### Computed mean nearest-neighbour distance, effective electron mass, density and formation energy for a set of crystals of space group I4/mmm that contain fluorine

For 6 crystals of space group I4/mmm that contain fluorine, the mean nearest-neighbour distance, effective electron mass, density and formation energy were calculated with PBE using GPAW. The results are given in the table below.

```
crystal     mean nearest-neighbour distance (Å)  electron mass (mₑ)  density (g/cm³)  formation energy (eV/atom)
Cs2NaAgF6                                2.2802               3.365            4.452                       −2.12
K2MgCrF6                                 2.1573               2.861            3.088                       −2.86
Ca3Br4F2                                 2.5230               0.604            2.535                       −2.59
Sr2CaMgF8                                2.3292               0.557            3.754                       −3.71
CsRb3Br2F2                               3.2915               0.440            3.309                       −2.12
Cd3Br4F2                                 2.4438               0.266            4.098                       −1.25
```

On the whole, the mean nearest-neighbour distance and the effective electron mass moved in opposite directions: crystals whose mean nearest-neighbour distance was larger mostly had a smaller effective electron mass. An exception was Cs2NaAgF6, whose mean nearest-neighbour distance of 2.2802 Å exceeded the 2.1573 Å of K2MgCrF6, while its effective electron mass of 3.365 mₑ was larger than the 2.861 mₑ of K2MgCrF6. The mean nearest-neighbour distance was largest for CsRb3Br2F2 (3.2915 Å) and smallest for K2MgCrF6 (2.1573 Å). Volumes from PBE tend to be slightly larger than measured ones, which makes the densities slightly too low.